## Crystals that contain lithium: formation energy and volume per atom

Here are 12 crystals that contain lithium with their formation energy and volume per atom. These values come from MACE-MPA-0 calculations run in MACE 0.3.16. Keep in mind that the mean atomic mass comes from the formula, not from the calculations.

<table>
<tr><th>crystal</th><th>structure</th><th>formation energy (eV/atom)</th><th>mean atomic mass (u)</th><th>volume per atom (Å³)</th></tr>
<tr><td>Li2BeSiO4</td><td>Pc</td><td>-2.7595</td><td>14.37</td><td>9.20</td></tr>
<tr><td>SrCaLi8B4O12</td><td>P2/m</td><td>-2.5736</td><td>16.09</td><td>10.70</td></tr>
<tr><td>LiZr2PO6</td><td>P4/mmm</td><td>-2.0029</td><td>31.64</td><td>13.99</td></tr>
<tr><td>KNaLi6Pb2O8</td><td>P1</td><td>-1.6437</td><td>35.90</td><td>12.58</td></tr>
<tr><td>Li2CuO2</td><td>Immm</td><td>-1.4849</td><td>21.88</td><td>10.24</td></tr>
<tr><td>Li6Br3N</td><td>P-3m1</td><td>-1.1535</td><td>29.54</td><td>16.68</td></tr>
<tr><td>LiPb2BiO6</td><td>P4/mmm</td><td>-0.9646</td><td>72.63</td><td>15.25</td></tr>
<tr><td>Li3Ga2</td><td>R-3m</td><td>-0.3282</td><td>32.05</td><td>15.13</td></tr>
<tr><td>Li2InCd</td><td>F-43m</td><td>-0.3009</td><td>60.28</td><td>19.23</td></tr>
<tr><td>LiIn</td><td>R-3m</td><td>-0.1908</td><td>60.88</td><td>21.72</td></tr>
<tr><td>LiZn</td><td>P4_2/mmc</td><td>-0.1812</td><td>36.16</td><td>14.75</td></tr>
<tr><td>Li3Ag3AsN</td><td>P3m1</td><td>0.0312</td><td>54.17</td><td>15.50</td></tr>
</table>

In this set, LiIn has the largest volume per atom, 21.72 Å³, and Li2BeSiO4 the smallest, 9.20 Å³. As a rough rule, crystals with a higher mean atomic mass here also tend to have a larger volume per atom, though not in every case. For LiZn and Li6Br3N, the mean atomic mass is 36.16 u and 29.54 u, and the volume per atom is 14.75 Å³ and 16.68 Å³. Here the crystal with the higher mean atomic mass has the smaller volume per atom, against the tendency. Likewise, LiPb2BiO6 does not follow the pattern when compared with Li2InCd. Its mean atomic mass is higher, at 72.63 u against 60.28 u, while its volume per atom, at 15.25 Å³, is smaller than that of Li2InCd, which is 19.23 Å³. The 6 crystals that contain oxygen have a mean volume per atom of 11.99 Å³, and the rest have a mean of 17.17 Å³.